Crystals that contain arsenic: density, formation energy and volume per atom

The density, formation energy and volume per atom shown here were calculated for 6 crystals that contain arsenic with SIESTA 5.4.2 at the BLYP+D3 level.

| crystal | density (g/cm³) | formation energy (eV/atom) | volume per atom (Å³) |
|---|---|---|---|
| MgGeAs2 (Pna2_1) | 4.1 | −0.451 | 25.2 |
| NaLaMg4As4 (P2/m) | 3.9 | −1.107 | 23.7 |
| Al2GaAsP2 (I-4m2) | 3.3 | −0.730 | 22.2 |
| Al2GaSb2As (I-4m2) | 4.3 | −0.450 | 28.4 |
| Al3Sb2As (P3m1) | 3.9 | −0.503 | 28.5 |
| GaInAs2 (P3m1) | 5.1 | −0.370 | 27.1 |

The formation energy ranges from −1.107 eV/atom for NaLaMg4As4 to −0.370 eV/atom for GaInAs2. A higher density tends to come with a higher formation energy. The trend does not always hold. NaLaMg4As4 has a higher density than Al2GaAsP2 (3.9 g/cm³ against 3.3 g/cm³), yet its formation energy is lower: −1.107 eV/atom compared with −0.730 eV/atom.